Here are 10 films that contain nitrogen. Their electron affinity, ionisation energy and band gap were calculated with PBE+D3(BJ) in VASP. Relaxation was done separately, with PBEsol.

```
crystal,crystal structure,film,electron affinity (eV),ionisation energy (eV),band gap (eV)
Sn3N4(0001),P6_3/m,3.4 Å,4.82,6.1,1.245
Ga2InN3(100),Cmc2_1,9.9 Å,4.78,6.1,1.271
In2AsN(110),–,"9 Å, N at the surface",4.62,4.8,0.168
Si3N4(0001),P6_3/m,4.4 Å,4.61,5.8,1.227
Si2GeN4(010),P2_1/m,5.9 Å,4.47,6.2,1.695
In2PN(100),–,"8 Å, P at the surface",4.37,5.2,0.872
MgSnN2(11-20),R3m,3.4 Å,4.16,5.3,1.183
SiGeN2O(100),P2_1,19.2 Å,3.81,6.8,2.985
Li2SnN2(11-20),P-3m1,9.8 Å,3.51,4.3,0.817
AlN(10-10),wurtzite,13.5 Å,2.90,5.6,2.740
```

The largest band gap belongs to SiGeN2O(100) (2.985 eV) and the smallest to In2AsN(110) (0.168 eV). A higher ionisation energy usually goes with a larger band gap. One exception is Sn3N4(0001). Its ionisation energy is higher than that of AlN(10-10) (6.1 eV vs 5.6 eV), but its band gap is smaller (1.245 eV vs 2.740 eV). The 3 crystals that contain indium have a mean band gap of 0.770 eV, the others 1.699 eV.